**Results for molybdenum vacancies in crystals that contain molybdenum: outward shift of the neighbours and maximum shift of a host atom**

The following table holds the outward shift of the neighbours and maximum shift of a host atom of 10 molybdenum vacancies in crystals that contain molybdenum. Each value was obtained from an EAM calculation in LAMMPS.

```
crystal  crystal structure                                                                  defect  mean outward shift of neighbours (Å)  max. shift of a host atom (Å)
W3Mo5                 Pmmm                              Mo vacancy (site 1 of 4), cell of 31 atoms                                -0.053                           0.08
WMo                 P4/mmm  Mo vacancy, +0.75% biaxial strain in the (001) plane, cell of 31 atoms                                -0.049                           0.06
WMo3                  R-3m                                            Mo vacancy, cell of 31 atoms                                -0.052                           0.06
CoMo15               Pm-3m                              Mo vacancy (site 2 of 4), cell of 31 atoms                                -0.051                           0.06
TaMo                  Cmmm                                            Mo vacancy, cell of 31 atoms                                -0.067                           0.09
W7Mo                  C2/m                                            Mo vacancy, cell of 31 atoms                                -0.056                           0.08
WMo8                I4/mmm                             Mo vacancy (next to 8 Mo), cell of 26 atoms                                -0.038                           0.05
W2Mo             CdI2 type                                            Mo vacancy, cell of 26 atoms                                -0.056                           0.07
ZrMo2             I4_1/amd   Mo vacancy, −0.8% biaxial strain in the (001) plane, cell of 23 atoms                                -0.119                           0.15
WMo5                P4/mmm                              Mo vacancy (site 2 of 3), cell of 23 atoms                                -0.040                           0.07
```

Crystals with a larger maximum shift of a host atom tend to have a smaller outward shift of the neighbours. Compare the Mo vacancy in WMo5 with the Mo vacancy in WMo3. The maximum shift of a host atom is 0.07 Å for the Mo vacancy in WMo5 and 0.06 Å for the Mo vacancy in WMo3. The outward shift of the neighbours, however, is -0.040 Å for the Mo vacancy in WMo5 and -0.052 Å for the Mo vacancy in WMo3, so it is larger for the Mo vacancy in WMo5. At 0.15 Å, the maximum shift of a host atom of the Mo vacancy in ZrMo2 is the largest in the table. At the other end stands the Mo vacancy in WMo8, with 0.05 Å.